Computed maximum atomic spin moment, density of states near the Fermi level and degree of spin polarisation near the Fermi level of crystals that contain iron

The values of maximum atomic spin moment, density of states near the Fermi level and degree of spin polarisation near the Fermi level below were calculated, not measured. They cover 7 crystals that contain iron and were obtained with PBE+rVV10L in VASP. These calculations start from structures already relaxed with PBE. The formula of each crystal fixes its mean atomic mass. The calculations play no part in it.

| crystal | structure | max. spin moment of an atom (μB) | DOS within 0.2 eV of the Fermi level (states/eV per atom) | mean atomic mass (u) | degree of spin polarisation (%) |
|---|---|---|---|---|---|
| TiFeO3 | R-3 | 3.580 | 0.441 | 30 | 100.00 |
| MnFeO3 | R-3 | 3.550 | 0.377 | 32 | 99.99 |
| FeCo | Cmmm | 2.506 | 1.093 | 57 | 58.09 |
| FeCo | CsCl type | 2.789 | 0.710 | 57 | 56.64 |
| FeCu4 | R-3m | 2.536 | 0.520 | 62 | 36.39 |
| MnFeB8 | C2/m | 0.533 | 0.130 | 20 | 26.18 |
| LaFe3Sn2 | P6/mmm | 2.355 | 0.980 | 91 | 19.83 |

Crystals with a larger maximum atomic spin moment mostly have a higher degree of spin polarisation near the Fermi level as well. FeCo (CsCl type) and FeCo (Cmmm) go against the tendency. The maximum atomic spin moment is larger for FeCo (CsCl type), at 2.789 μB against 2.506 μB. Its degree of spin polarisation near the Fermi level is still lower, at 56.64 % against 58.09 %. The maximum atomic spin moment ranges from 0.533 μB for MnFeB8 to 3.580 μB for TiFeO3.